# Crystals that contain barium, calculated mean nearest-neighbour distance and effective electron mass

VASP calculations with LDA provided the mean nearest-neighbour distance and effective electron mass of the 8 crystals that contain barium in the table.

| crystal | structure | mean nearest-neighbour distance (Å) | electron mass (mₑ) |
|---|---|---|---|
| BaSrZrTiO6 | Pmmm | 2.142 | 0.557 |
| BaSrZrSnO6 | Pmmm | 2.210 | 0.411 |
| Ba2TaBiO6 | I4/m | 2.167 | 0.529 |
| BaSnO3 | cubic perovskite | 2.214 | 0.174 |
| Ba2SrCaSn4O12 | I4/mmm | 2.181 | 0.207 |
| BaSrHf2O6 | Amm2 | 2.205 | 0.450 |
| BaCaHfTiO6 | I-4 | 2.088 | 1.768 |
| BaHfAl2O6 | R32 | 1.972 | 0.564 |

The mean nearest-neighbour distance ranges from 1.972 Å for BaHfAl2O6 to 2.214 Å for BaSnO3. The table shows a tendency for the mean nearest-neighbour distance and the effective electron mass to vary in opposite directions. BaSrZrSnO6 departs from this tendency: its mean nearest-neighbour distance is larger than that of Ba2SrCaSn4O12 (2.210 Å against 2.181 Å), yet its effective electron mass is larger (0.411 mₑ against 0.207 mₑ).